Listed below are 9 crystals of four elements with their elastic constant C13 and Young's modulus. These are calculated values, obtained with PET-OMat-S in UPET 0.3.1.

| crystal | C13 (GPa) | Young's modulus (GPa) |
|---|---|---|
| TiVMo2N4 (P-6m2) | 183.7 | 495.9 |
| HfCoNiSi2 (I-4m2) | 146.1 | 211.6 |
| ScInCo6N2 (P4/mmm) | 112.8 | 209.6 |
| CeFeIrP2 (I-4m2) | 84.3 | 145.1 |
| LaTiSO2 (P4/mmm) | 51.2 | 123.2 |
| Y2Pd2BiSb (R3m) | 52.2 | 106.2 |
| AlInAsP (P3m1) | 31.4 | 83.3 |
| Zn3Hg3SeS5 (P3m1) | 36.2 | 59.1 |
| CaZnCd2O4 (P3m1) | 76.7 | 56.1 |

- There is a general tendency for the Young's modulus to be higher where the elastic constant C13 is higher.
- For CaZnCd2O4 and LaTiSO2 the tendency is reversed. The elastic constant C13 is 76.7 GPa for CaZnCd2O4 and 51.2 GPa for LaTiSO2, while the Young's modulus is 56.1 GPa and 123.2 GPa, so that the Young's modulus of CaZnCd2O4 is lower despite its higher elastic constant C13.
- The highest elastic constant C13 belongs to TiVMo2N4 (183.7 GPa), and the lowest elastic constant C13 to AlInAsP (31.4 GPa).